Crystals that contain indium and their calculated formation energy, volume per atom and density

Calculations with PBEsol in the unnamed plane-wave code supply the formation energy, volume per atom and density of 11 crystals that contain indium, and these values make up the table below. The mean atomic mass is given for reference. It is determined by the formula rather than by the calculations.

```
crystal,structure,formation energy (eV/atom),volume per atom (Å³),density (g/cm³),mean atomic mass (u)
InTlTe5,C2,-0.11,33.4,6.792,137
LiInTe2,Imma,-0.50,26.2,5.977,94
AlGa2InSb3As,Pm,-0.11,28.6,5.243,90
AlGa2In3Sb4P2,C2,-0.13,28.4,5.165,88
Ba2MgInSiGe,Cm,-0.42,29.9,4.758,86
Al5InSb6,P3m1,-0.10,30.0,4.520,82
Li2TmIn,Heusler,-0.28,20.3,6.096,74
Ga2In3P5,Imm2,-0.27,23.1,4.582,64
In3Cu5O4,Cm,-0.43,15.5,6.486,61
BaCaInRuO6,F-43m,-1.92,13.2,6.171,49
AlGa2In2N5,I-4m2,-0.47,12.7,6.099,47
```

On the whole, crystals with a larger volume per atom also have a higher mean atomic mass. One exception is Al5InSb6. Its volume per atom of 30.0 Å³ exceeds the 26.2 Å³ of LiInTe2, while its mean atomic mass, at 82 u, is lower than that of LiInTe2, at 94 u. Grouping the table, we obtain a mean volume per atom of 29.0 Å³ for the 3 crystals that contain antimony and of 21.8 Å³ for all others. The volume per atom ranges from 12.7 Å³ for AlGa2In2N5 to 33.4 Å³ for InTlTe5.